Computed density of states near the Fermi level and change in volume per atom for point defects in crystals that contain iron

The 8 point defects in crystals that contain iron in the table below were calculated with r2SCAN in GPAW, and for each we give the density of states near the Fermi level and change in volume per atom.

| crystal | crystal structure | defect | DOS within 0.4 eV of the Fermi level (states/eV per atom) | change in volume (%) |
|---|---|---|---|---|
| Zr2Fe | I4/mcm | 12.5% Mn | 1.018 | 0.2 |
| Fe2Co3Ni3 | P-4m2 | 16.7% Li | 0.680 | 0.6 |
| Fe6CoNi2Pd | P4mm | 16.7% Ga | 0.638 | 1.7 |
| Fe | bcc | 12.5% Zn | 0.603 | 1.1 |
| LiFeP | P4/nmm | 12.5% Cu | 0.555 | −2.2 |
| AlFe3 | Cu3Au type | 16.7% Pd | 0.531 | 4.7 |
| FeB4 | Pnnm | 12.5% C | 0.404 | −1.2 |
| Fe9Co7 | Pm-3m | 11.1% Ru | 0.337 | 2.3 |

Looking at the density of states near the Fermi level, the largest value belongs to Zr2Fe with 12.5% Mn (1.018 states/eV per atom) and the smallest to Fe9Co7 with 11.1% Ru (0.337 states/eV per atom). Knowing the density of states near the Fermi level of a crystal in this set says little about its change in volume per atom.